# Computed density of states near the Fermi level, mean nearest-neighbour distance and density in a set of crystals with the bcc structure

The following values of density of states near the Fermi level, mean nearest-neighbour distance and density were obtained by calculation for 9 crystals with the bcc structure. All calculations used revTPSS as implemented in VASP.

```
crystal  DOS within 0.2 eV of the Fermi level (states/eV per atom)  mean nearest-neighbour distance (Å)  density (g/cm³)
Ba                                                           1.341                               4.3070             3.71
Na                                                           0.461                               3.6014             1.06
Zr                                                           1.749                               3.0693             6.81
Nb                                                           1.478                               2.8581             8.58
Ta                                                           1.292                               2.8475            16.91
Ti                                                           2.159                               2.7813             4.80
Mo                                                           0.602                               2.7240            10.24
Ir                                                           2.407                               2.6643            21.92
Fe                                                           0.909                               2.4230             8.47
```

The largest mean nearest-neighbour distance in the table is that of Ba, at 4.3070 Å, and the smallest is that of Fe, at 2.4230 Å. In general, the density is lower where the mean nearest-neighbour distance is larger. One departure from this concerns Ta and Fe. Although the mean nearest-neighbour distance of Ta is larger, at 2.8475 Å against 2.4230 Å, its density is higher, at 16.91 g/cm³ against 8.47 g/cm³.